Mean nearest-neighbour distance and density of crystals of two elements

The following 12 crystals of two elements are listed with their mean nearest-neighbour distance and density, as calculated with HSEsol+SOC in the unnamed program. The mean atomic mass follows from the formula alone and does not come from the calculations.

\begin{tabular}{lrrrr}
\hline
crystal & structure & mean nearest-neighbour distance (Å) & density (g/cm³) & mean atomic mass (u) \\
\hline
GaP & rock salt & 2.536 & 5.12 & 50.3 \\
Ti2Nb & Cmcm & 2.726 & 6.13 & 62.9 \\
AsTe2 & CdI2 type & 2.888 & 6.84 & 110.0 \\
Nb5Mo3 & P4/mmm & 2.739 & 9.51 & 94.0 \\
WP2 & Cmc2\_1 & 2.249 & 9.53 & 81.9 \\
AlPd3 & I4/mcm & 2.532 & 10.15 & 86.6 \\
InAg7 & Fm-3m & 2.902 & 10.44 & 108.7 \\
IrRu3 & Imm2 & 2.617 & 15.64 & 123.9 \\
AgPt & P4/nmm & 2.760 & 16.09 & 151.5 \\
W5Mo3 & P4/mmm & 2.713 & 16.25 & 150.9 \\
AlPt3 & I4/mcm & 2.629 & 17.79 & 153.1 \\
InPt7 & Fm-3m & 2.782 & 20.18 & 185.0 \\
\hline
\end{tabular}

Of the crystals in the table, InPt7 has the highest density at 20.18 g/cm³, and GaP has the lowest, at 5.12 g/cm³. The mean atomic mass generally follows the density. A higher density usually comes with a higher mean atomic mass, though not in every case. One counterexample is AlPd3, whose density of 10.15 g/cm³ is higher than that of AsTe2 (6.84 g/cm³), although its mean atomic mass, 86.6 u, is lower than the 110.0 u of AsTe2. AsTe2 is less dense than AlPd3 even though its atoms are heavier. The reason is the volume per atom, which is 26.733 Å³ for AsTe2 and 14.158 Å³ for AlPd3. Since density is mean atomic mass divided by this volume, the larger volume outweighs the heavier atoms. The 3 crystals that contain platinum have a mean density of 18.02 g/cm³, compared with 9.96 g/cm³ for the others.